Using PBE in the unnamed plane-wave code, we calculated the outward shift of the neighbours, maximum shift of a host atom and defect formation energy of 11 point defects in crystals that contain tin, which the table below summarizes.

| crystal | crystal structure | defect | mean outward shift of neighbours (Å) | max. shift of a host atom (Å) | defect formation energy (eV) |
|---|---|---|---|---|---|
| Mo6SnS8 | R-3 | S vacancy (3-fold site), cell of 29 atoms | 0.03 | 0.102 | 2.665 |
| SnSiO4 | Cmmm | Sn-on-Si antisite, cell of 24 atoms | 0.18 | 0.216 | 3.165 |
| AlCu3Ag3Sn | Pm | Al vacancy, cell of 31 atoms | 0.01 | 0.151 | 1.570 |
| Na2CoSnO4 | C2/m | Co vacancy, cell of 31 atoms | 0.23 | 0.306 | 0.521 |
| Hf2SiSnO8 | I-4m2 | Hf vacancy (4-fold site), cell of 47 atoms | -0.13 | 0.384 | 16.403 |
| Ag6SnSb | Pmm2 | Ag vacancy (site 4 of 4), cell of 31 atoms | -0.04 | 0.091 | 0.314 |
| SiGe4Sn | P3m1 | Sn-on-Si antisite, cell of 54 atoms | 0.18 | 0.219 | -0.091 |
| Ti5SnN6 | C2/m | Sn-on-Ti antisite (site 2 of 3), cell of 24 atoms | 0.02 | 0.157 | 6.664 |
| SiGe4Sn3 | Cm | Sn-on-Si antisite, −0.5% biaxial strain in the (11-20) plane, cell of 32 atoms | 0.16 | 0.206 | -0.320 |
| GeSnO4 | P2_1/c | Sn vacancy, cell of 35 atoms | 0.08 | 0.303 | 10.825 |
| GeSn3 | P-4m2 | Ge vacancy, −1.6% biaxial strain in the (001) plane, cell of 31 atoms | -0.51 | 0.528 | 1.287 |

The maximum shift of a host atom spans from 0.091 Å for the Ag vacancy in Ag6SnSb to 0.528 Å for the Ge vacancy in GeSn3. The defect formation energy and the maximum shift of a host atom show no clear relation in this set. Crystals that contain germanium, 4 in number, have a mean maximum shift of a host atom of 0.314 Å, whereas the others have one of 0.201 Å.

All defects are treated as neutral, with energies given for atoms exchanged with the pure elements.